## Screening results: net spin moment per atom, surface energy and density of states near the Fermi level for films with (100) faces

The table below lists the net spin moment per atom, surface energy and density of states near the Fermi level of 10 films with (100) faces, all calculated with PBEsol in VASP.

| crystal | crystal structure | film | net moment per atom (μB) | surface energy (J/m²) | DOS within 0.2 eV of the Fermi level (states/eV per atom) |
|---|---|---|---|---|---|
| Mn2AlB2(100) | Cmmm | 4.3 Å | 0.795 | 3.5 | 0.61 |
| Mn2Fe3(100) | C2/m | 17.2 Å | 1.795 | 3.3 | 1.22 |
| Fe2Co4Ni(100) | C2/m | 9.9 Å | 1.787 | 2.9 | 1.11 |
| Co3Ag(100) | Pmmn | 8.2 Å | 1.314 | 1.9 | 1.11 |
| YMnSi(100) | P4/nmm | 5.8 Å | 0.544 | 1.8 | 0.93 |
| CaFe2As2(100) | I4/mmm | 7.9 Å | 0.436 | 1.6 | 0.82 |
| MnCoTeC(100) | Pmn2_1 | 4.4 Å | 0.578 | 1.5 | 0.83 |
| YMnAl(100) | P4/nmm | 10.5 Å | 0.843 | 1.5 | 0.99 |
| TaVO4(100) | Cmmm | 13.1 Å | 0.299 | 1.0 | 0.42 |
| VO2(100) | P4_2/mnm | 11.3 Å | 0.333 | 0.7 | 0.47 |

Sorting the table by net spin moment per atom shows that the density of states near the Fermi level mostly increases along with it, in the sense that a larger net spin moment per atom tends to go with a higher density of states near the Fermi level. An exception to this trend shows up with Mn2AlB2(100) and YMnSi(100). Although Mn2AlB2(100) has the larger net spin moment per atom of the two (0.795 μB against 0.544 μB), its density of states near the Fermi level is lower, at 0.61 states/eV per atom against 0.93 states/eV per atom. The mean density of states near the Fermi level is 1.05 states/eV per atom among the 3 crystals that contain iron and 0.77 states/eV per atom among the rest. At the top of the range, the density of states near the Fermi level of Mn2Fe3(100) is highest, at 1.22 states/eV per atom. At the bottom sits TaVO4(100), with 0.42 states/eV per atom.